For 9 films that contain antimony, the ionisation energy, electron affinity and surface energy were calculated with PBEsol using Quantum ESPRESSO. The results are collected in the following table.

| crystal | crystal structure | film | ionisation energy (eV) | electron affinity (eV) | surface energy (J/m²) |
|---|---|---|---|---|---|
| CaZrNi2Sb2(11-20) | R3m | 6.5 Å | 3.95 | 3.86 | 1.414 |
| ScPdSb(110) | half-Heusler | 8.9 Å | 3.88 | 3.80 | 1.395 |
| Al2BSbAs2(100) | Imm2 | 5.8 Å | 5.14 | 5.11 | 0.871 |
| SrCdSbF(100) | P4/nmm | 8.9 Å | 3.08 | 2.54 | 0.565 |
| AlGa2Sb3(010) | Imm2 | 19.5 Å | 4.61 | 4.14 | 0.546 |
| In2SbP(11-20) | R3m | 6.6 Å | 4.86 | 4.60 | 0.507 |
| Ba2AgSb(110) | Heusler | 8.7 Å | 2.92 | 2.80 | 0.501 |
| InSb(110) | zinc blende | 13.9 Å | 4.51 | 3.99 | 0.439 |
| KMgSb(10-10) | P6_3mc | 4.2 Å | 3.49 | 2.60 | 0.412 |

Knowledge of the ionisation energy of a crystal in this table gives little indication of its surface energy. The surface energy ranges from 0.412 J/m² for KMgSb(10-10) to 1.414 J/m² for CaZrNi2Sb2(11-20).